Calculated volume per atom, density and formation energy of crystals with the rock-salt structure

Using PET-OMat-S in UPET 0.3.1, we calculated the volume per atom, density and formation energy of 9 crystals with the rock-salt structure, and the results are collected in the table below. The mean atomic mass is given by the formula of each crystal, not by the calculations.

| crystal | volume per atom (Å³) | density (g/cm³) | formation energy (eV/atom) | mean atomic mass (u) |
|---|---|---|---|---|
| WN | 10.468 | 15.693 | 0.2093 | 98.92 |
| PtS | 16.166 | 11.666 | 0.0643 | 113.57 |
| HgSe | 24.519 | 9.466 | -0.0431 | 139.78 |
| MoC | 10.413 | 8.608 | 0.1050 | 53.98 |
| GeC | 10.508 | 6.688 | 1.2031 | 42.32 |
| CoP | 12.355 | 6.042 | -0.0723 | 44.95 |
| TiGe | 17.524 | 5.709 | -0.4754 | 60.25 |
| CoSi | 12.744 | 5.669 | 0.1105 | 43.51 |
| ZnS | 16.674 | 4.852 | -0.4980 | 48.72 |

No crystal in the table has a volume per atom above that of HgSe, which comes to 24.519 Å³, and none falls below that of MoC, at 10.413 Å³. As a loose trend, the formation energy is lower in those crystals whose volume per atom is larger.

The trend is not without exceptions. The volume per atom of PtS is larger than that of CoP, 16.166 Å³ compared with 12.355 Å³, but the formation energy of PtS is higher: 0.0643 eV/atom against -0.0723 eV/atom. A similar volume per atom need not mean a similar formation energy. MoC and GeC are all but level on volume per atom, at 10.413 Å³ and 10.508 Å³, but their formation energy comes to 0.1050 eV/atom and 1.2031 eV/atom respectively.